The table below lists the density of states near the Fermi level and work function of 11 films with (100) faces, calculated with PBEsol in SIESTA. The crystal structures had been relaxed with PBE before these calculations.

\begin{tabular}{lrrrr}
\hline
crystal & crystal structure & film & DOS within 0.2 eV of the Fermi level (states/eV per atom) & work function (eV) \\
\hline
Ti5C2N3(100) & C2/m & 8.7 Å & 0.49 & 3.81 \\
Al3Ga(100) & P2\_1/m & 13.3 Å & 0.41 & 4.08 \\
Hf4CdPd(100) & C2/m & 11.8 Å & 1.36 & 3.43 \\
Mg4ZnPd(100) & C2/m & 15.1 Å & 0.30 & 2.58 \\
TiNb3N4(100) & Imm2 & 7.4 Å & 0.60 & 3.60 \\
LaRhSi3(100) & I4mm & 8.6 Å & 0.46 & 3.84 \\
HfTiN2(100) & P4/nmm & 9.4 Å & 0.36 & 3.05 \\
NbMoAs4(100) & C2/m & 12.6 Å & 0.45 & 4.76 \\
Ti2SiC(100) & Pmn2\_1 & 4.5 Å & 0.73 & 3.66 \\
Ba2PdO3(100) & Immm & 5.8 Å & 0.34 & 1.80 \\
La2Sb(100) & I4/mmm & 4.7 Å & 1.77 & 1.82 \\
\hline
\end{tabular}

No clear connection between the density of states near the Fermi level and the work function can be seen among these crystals. The work function ranges from 1.80 eV for Ba2PdO3(100) to 4.76 eV for NbMoAs4(100). The 3 crystals that contain palladium have a mean work function of 2.60 eV, and the others one of 3.58 eV.